Calculations with r2SCAN+rVV10 in VASP 6.6.1 were carried out for 16 films that contain gallium. The resulting band gap and ionisation energy are summarized in the table. The calculations were carried out on structures that had already been relaxed with r2SCAN.

<table>
<tr><th>crystal</th><th>crystal structure</th><th>film</th><th>band gap (eV)</th><th>ionisation energy (eV)</th></tr>
<tr><td>GaAlAs2(11-20)</td><td>R3m</td><td>8.0 Å</td><td>1.379</td><td>5.5</td></tr>
<tr><td>GaBN2(11-20)</td><td>P3m1</td><td>7.2 Å</td><td>2.374</td><td>5.4</td></tr>
<tr><td>GaSb(10-10)</td><td>wurtzite</td><td>15.2 Å</td><td>0.608</td><td>4.6</td></tr>
<tr><td>Ga3AsN2(110)</td><td>Cmc2_1</td><td>10.3 Å</td><td>1.512</td><td>5.7</td></tr>
<tr><td>GaInS3(110)</td><td>C2/m</td><td>11.0 Å</td><td>0.479</td><td>5.8</td></tr>
<tr><td>ScAl2GaO6(10-10)</td><td>P-3m1</td><td>10.9 Å</td><td>2.964</td><td>6.3</td></tr>
<tr><td>Ga2O3(0001)</td><td>R-3c</td><td>6.7 Å</td><td>3.654</td><td>7.3</td></tr>
<tr><td>Ga2AsN(100)</td><td>Pmn2_1</td><td>7.1 Å</td><td>1.548</td><td>5.5</td></tr>
<tr><td>Ga2PN(11-20)</td><td>R3m</td><td>7.0 Å</td><td>1.293</td><td>5.5</td></tr>
<tr><td>GaIn2Sb3(010)</td><td>Imm2</td><td>6.8 Å</td><td>0.199</td><td>4.7</td></tr>
<tr><td>AlGaS3(010)</td><td>Cc</td><td>12.8 Å</td><td>2.538</td><td>6.7</td></tr>
<tr><td>Ga2SbAs(11-20)</td><td>P3m1</td><td>8.3 Å</td><td>1.301</td><td>5.2</td></tr>
<tr><td>Al2GaN3(11-20)</td><td>P-3m1</td><td>8.7 Å</td><td>0.860</td><td>4.9</td></tr>
<tr><td>Ga2InSb3(100)</td><td>I-4m2</td><td>8.8 Å</td><td>0.690</td><td>4.7</td></tr>
<tr><td>AlGa2As3(11-20)</td><td>P3m1</td><td>10.0 Å</td><td>1.061</td><td>5.3</td></tr>
<tr><td>GaInAsN(11-20)</td><td>P3m1</td><td>7.5 Å</td><td>0.808</td><td>5.3</td></tr>
</table>

The highest ionisation energy in the table is found for Ga2O3(0001) (7.3 eV), and the lowest ionisation energy for GaSb(10-10) (4.6 eV). A broad positive relation between band gap and ionisation energy is seen: the crystals with a larger band gap mostly show a higher ionisation energy. One deviation is seen for Ga2SbAs(11-20) compared with GaInS3(110): the band gap is larger for Ga2SbAs(11-20) (1.301 eV) than for GaInS3(110) (0.479 eV), whereas the ionisation energy of Ga2SbAs(11-20) (5.2 eV) is lower than that of GaInS3(110) (5.8 eV). When the table is divided into the 4 crystals that contain antimony and the others, mean ionisation energies of 4.8 eV and 5.8 eV are found, respectively.